Nitrogen vacancies compared by gap between filled and empty levels and maximum atomic spin moment

For 6 nitrogen vacancies the table gives gap between filled and empty levels and maximum atomic spin moment. The numbers were calculated with PBEsol, run in GPAW 26.7.0.

```
crystal   crystal structure                                               defect  gap between filled and empty levels (eV)  max. spin moment of an atom (μB)
NaNO3                  R-3c                          N vacancy, cell of 39 atoms                                       1.1                              0.26
SiGeN2O                  Cm  N vacancy (next to 1 Ge and 2 Si), cell of 29 atoms                                       0.5                              0.16
AlBN2                  P3m1            N vacancy (next to 1 B), cell of 35 atoms                                       0.5                              0.10
Si3Ge3N8                 R3  N vacancy (next to 1 Ge and 2 Si), cell of 27 atoms                                       0.2                              0.19
Al5InN6                  R3            N vacancy (site 4 of 4), cell of 23 atoms                                       0.0                              0.06
Si3N4                 I-43d                          N vacancy, cell of 27 atoms                                       0.0                              0.10
```

As the maximum atomic spin moment goes up, the gap between filled and empty levels mostly goes up with it. Take the N vacancy in Si3Ge3N8 and the N vacancy in AlBN2: the maximum atomic spin moment is larger for the N vacancy in Si3Ge3N8 (0.19 μB against 0.10 μB), but the gap between filled and empty levels is smaller (0.2 eV against 0.5 eV). The largest maximum atomic spin moment belongs to the N vacancy in NaNO3, at 0.26 μB, and the smallest maximum atomic spin moment to the N vacancy in Al5InN6, at 0.06 μB.